Minimum direct gaps in crystals of three elements, calculated values

The table holds 13 crystals of three elements. It lists their minimum direct gaps. VASP was used to compute these with mBJ. The crystal structures were relaxed beforehand with r2SCAN. The mean atomic mass is a property of the formula. The calculations do not produce it.

```
crystal            minimum direct gap (eV)  mean atomic mass (u)
Si3GeO8 (Cmmm)                         5.7                  23.7
SiGeO4 (P2_1/c)                        4.9                  27.5
In3Sb2As (Imm2)                        0.2                 110.5
Sn2Pb3S5 (C2/m)                        0.6                 101.9
Y2Mg3P4 (P-43m)                        2.3                  41.6
LaScO3 (P3m1)                          4.8                  46.4
Sn5PbTe6 (C2/m)                        0.4                 130.5
MgTiO3 (C2/m)                          4.7                  24.0
LiScO2 (I4_1/amd)                      5.3                  21.0
BiSbO4 (Cmmm)                          2.9                  65.8
GaIn5N6 (P31m)                         1.1                  60.7
Ge2SnO6 (C222)                         4.9                  40.0
InAlN2 (P-6m2)                         2.4                  42.5
```

Si3GeO8 has the largest minimum direct gap in the table, at 5.7 eV. In3Sb2As has the smallest, at 0.2 eV. The mean atomic mass mostly falls as the minimum direct gap grows. A few crystals may break this pattern.

Compare LaScO3 with Y2Mg3P4. The minimum direct gap is larger for LaScO3, at 4.8 eV against 2.3 eV. The mean atomic mass of LaScO3, 46.4 u, is nevertheless higher than that of Y2Mg3P4, 41.6 u. Among the crystals here, 7 contain oxygen. For these, the minimum direct gap averages 4.7 eV. For all others it averages 1.2 eV.